## Elastic constant C33, shear modulus and Poisson's ratio across crystals that contain sodium

This table covers 15 crystals that contain sodium. Their elastic constant C33, shear modulus and Poisson's ratio were calculated in VASP at the PBEsol level.

| crystal | C33 (GPa) | shear modulus (GPa) | Poisson's ratio |
|---|---|---|---|
| NaHgP (P6_3mc) | 37.8 | 12.9 | 0.327 |
| Na2Be3S4 (P-6m2) | 40.5 | 19.1 | 0.286 |
| NaYO2 (R-3m) | 121.9 | 56.2 | 0.238 |
| NaLi2LaBi2 (P-3m1) | 63.0 | 29.6 | 0.186 |
| K3NaS2O8 (P-3m1) | 73.8 | 20.9 | 0.252 |
| NaLaO2 (R-3m) | 76.7 | 35.5 | 0.282 |
| NaInCd2Se4 (I-42m) | 44.9 | 10.8 | 0.378 |
| Na3Bi (P6_3/mmc) | 43.5 | 10.7 | 0.254 |
| NaSr2SiI (P4mm) | 25.7 | 6.7 | 0.294 |
| NaNbN2 (R-3m) | 200.4 | 99.4 | 0.213 |
| Na2TlAgO2 (I4mm) | 48.2 | 10.3 | 0.381 |
| Na2Ag2TeSe (P4mm) | 57.4 | 15.2 | 0.317 |
| NaSn (P4/mmm) | 58.8 | 20.1 | 0.246 |
| NaBeBi (P6_3/mmc) | 32.9 | 22.3 | 0.217 |
| NaHgSb (P6_3/mmc) | 19.3 | 13.1 | 0.295 |

Broadly, a higher shear modulus goes with a lower Poisson's ratio in this set. Despite a shear modulus of 15.2 GPa, higher than the 10.7 GPa of Na3Bi, Na2Ag2TeSe has a Poisson's ratio of 0.317, which is higher than the 0.254 of Na3Bi. In this set, the Poisson's ratio is highest for Na2TlAgO2 (0.381) and lowest for NaLi2LaBi2 (0.186). Compare NaInCd2Se4 and Na3Bi. Their shear moduli are close, 10.8 GPa and 10.7 GPa, yet their Poisson's ratios are 0.378 and 0.254. The 3 crystals that contain bismuth have a mean Poisson's ratio of 0.219, the others 0.292.